The table below has 18 crystals that contain cobalt in it. The columns are transverse speed of sound, density and longitudinal speed of sound. None of it is measured. It all comes from PET-OMat-S runs in UPET.

```
crystal	structure	transverse speed of sound (km/s)	density (g/cm³)	longitudinal speed of sound (km/s)
Co3IrSi4	R3	3.3	8.6	6.4
Mn2CoPd	P4/mmm	2.8	8.5	5.3
TiAlCoPt	Pmmm	2.6	9.8	5.2
Fe2Co3Ni3	P4mm	3.1	8.8	5.7
Al6CoNi4Pt	P4/mmm	3.0	7.3	5.9
CoNiAu2Sn4	P2/m	1.9	10.2	3.7
Th3Co3Sn2Pb	Amm2	2.0	11.2	3.8
Ta3Co3SiGe2	P-6	2.7	11.8	5.2
Mg4CoNiIr10B4	P4/m	2.6	14.0	5.0
CoNiPCl	P3m1	1.9	4.9	4.2
CoNi2Mo2Si4	P3m1	2.9	6.3	6.2
CoNi2PdPt	Pm	2.6	12.3	5.0
VCo2	Immm	2.9	8.2	5.9
Fe2Co7Pt	P3m1	2.3	10.2	4.7
Co6Ir	P-3m1	3.0	11.2	5.3
AlCo2Cu	P4/mmm	3.1	7.6	5.9
VGaCo2	Pm-3m	3.3	8.2	6.0
Ti3Co4Cu	R-3m	2.4	7.4	5.6
```

Now compare the longitudinal speed of sound with the transverse speed of sound. A higher longitudinal speed of sound mostly comes with a higher transverse speed of sound. Here's an exception. The longitudinal speed of sound of CoNi2Mo2Si4, 6.2 km/s, is higher than the 5.7 km/s of Fe2Co3Ni3. Even so, the transverse speed of sound of CoNi2Mo2Si4 is lower: 2.9 km/s, where Fe2Co3Ni3 has 3.1 km/s.